Listed here are 8 crystals of space group P2/m together with their Poisson's ratio and longitudinal speed of sound, each calculated with MACE-MPA-0 in MACE.

| crystal | Poisson's ratio | longitudinal speed of sound (km/s) |
|---|---|---|
| HgSnPb2Te4 | 0.363 | 2.60 |
| HfCd4SnO8 | 0.351 | 4.93 |
| CoCu2AuSn4 | 0.331 | 3.63 |
| TiTaNb2Re4 | 0.329 | 5.48 |
| BaZrAl4Si2Ge2 | 0.305 | 5.12 |
| CoNi2Pt | 0.294 | 5.37 |
| Mg5HgO6 | 0.280 | 6.53 |
| NaLiCo2O4 | 0.250 | 6.31 |

On the whole, the Poisson's ratio is lower where the longitudinal speed of sound is higher, though the tendency is not strict. Comparing HfCd4SnO8 with CoCu2AuSn4 gives a counterexample. The longitudinal speed of sound is higher for HfCd4SnO8 (4.93 km/s against 3.63 km/s), while the Poisson's ratio is higher (0.351 against 0.331). Of the crystals in the table, HgSnPb2Te4 has the highest Poisson's ratio (0.363) and NaLiCo2O4 the lowest (0.250).